## Volume per atom, band gap, density and bulk modulus of crystals of space group P-4m2 that contain selenium

The table lists volume per atom, band gap, density and bulk modulus for 6 crystals of space group P-4m2 that contain selenium. All values were calculated with LDA in CP2K.

| crystal | volume per atom (Å³) | band gap (eV) | density (g/cm³) | bulk modulus (GPa) |
|---|---|---|---|---|
| Cd2TeSe | 30.447 | 0.344 | 5.9 | 50 |
| InAgSe2 | 26.668 | 0.000 | 5.9 | 60 |
| Zn2TeSe | 24.511 | 0.914 | 5.7 | 62 |
| InCuSe2 | 23.649 | 0.000 | 5.9 | 69 |
| GaCuSe2 | 21.116 | 0.000 | 5.7 | 76 |
| Zn2SeS | 20.215 | 1.524 | 5.0 | 79 |

Crystals with a higher density mostly have a smaller band gap. Against the trend, Cd2TeSe has a higher density than GaCuSe2, 5.9 g/cm³ against 5.7 g/cm³, and a band gap that is larger, 0.344 eV against 0.000 eV.

Compared with measurement, LDA usually gives smaller band gaps.